# Calculated defect formation energy and maximum shift of a host atom for point defects in crystals that contain sulfur

This table holds the defect formation energy and maximum shift of a host atom of 11 point defects in crystals that contain sulfur, calculated with SevenNet-0 in SevenNet.

| crystal | crystal structure | defect | defect formation energy (eV) | max. shift of a host atom (Å) |
|---|---|---|---|---|
| ZnHgS2 | R3m | Zn-on-Hg antisite, cell of 28 atoms | -1.449 | 0.19 |
| ZrS2 | P2_1/c | Cu interstitial, cell of 25 atoms | -0.204 | 0.11 |
| SnPb5Te4S2 | Pm | S-on-Te antisite (site 1 of 4), cell of 24 atoms | -0.115 | 0.19 |
| GeSeS | – | Se vacancy, sheet, cell of 35 atoms | -0.081 | 0.31 |
| Li2S | antifluorite | Li vacancy, cell of 47 atoms | -0.039 | 0.17 |
| MgMnS2 | Cm | Cu interstitial, cell of 33 atoms | 0.965 | 1.09 |
| AgGaS2 | I-42d | Ag interstitial, cell of 33 atoms | 1.242 | 1.52 |
| Pb3SeS2 | I4/mmm | Pb vacancy (next to 2 S and 4 Se), cell of 29 atoms | 1.365 | 0.15 |
| CdHgS2 | R3m | S vacancy (next to 1 Cd and 3 Hg), cell of 27 atoms | 1.510 | 0.72 |
| NaLi3S2 | Fd-3m | S interstitial, cell of 25 atoms | 1.724 | 0.13 |
| Mg3Cd3Te2S4 | Pm | Te vacancy (site 1 of 2), cell of 47 atoms | 1.941 | 0.60 |

I get the largest maximum shift of a host atom for the Ag interstitial in AgGaS2, at 1.52 Å, and the smallest maximum shift of a host atom for the Cu interstitial in ZrS2, at 0.11 Å. There is no clear tendency linking maximum shift of a host atom and defect formation energy among these entries. All defects here are neutral. Energies refer to atoms exchanged with the pure elements.